## Worked example: the densities of states near the Fermi level of crystals of space group C2/m

The following table gives calculated values for the densities of states near the Fermi level of 13 crystals of space group C2/m. The calculations were carried out in VASP 6.6.1 with TPSS. All structures had been relaxed beforehand, using r2SCAN. Only the mean atomic mass is not a calculated quantity here, as it follows from the formula.

```
crystal      mean atomic mass (u)  DOS within 0.2 eV of the Fermi level (states/eV per atom)
ZrTi3N4                     36.36                                                       0.42
AlCu                        45.26                                                       0.20
Zr2CN                       52.12                                                       0.26
Nb2CN                       52.96                                                       0.35
TiTaC2                      63.21                                                       0.29
Ta2Nb3C5                    70.07                                                       0.33
Ta2Nb3N5                    71.07                                                       0.39
Ta2Nb3P5                    79.55                                                       0.64
Ni3Sn4                      92.99                                                       0.41
Zr2W3Si4                    94.03                                                       0.55
Ta2Nb3As5                  101.52                                                       0.60
In2Ni3Bi2                  117.67                                                       0.52
CdHg4Te3Se2                145.55                                                       0.44
```

When we compare density of states near the Fermi level and mean atomic mass, we find that the two tend to rise together: a higher density of states near the Fermi level mostly goes with a higher mean atomic mass. The trend does not hold for ZrTi3N4 and TiTaC2. Although the density of states near the Fermi level of ZrTi3N4 is higher (0.42 states/eV per atom compared with 0.29 states/eV per atom), its mean atomic mass of 36.36 u is lower than the 63.21 u of TiTaC2. As we go down the group in the series Ta2Nb3N5 0.39 states/eV per atom, Ta2Nb3P5 0.64 states/eV per atom, Ta2Nb3As5 0.60 states/eV per atom, the density of states near the Fermi level does not follow a steady trend.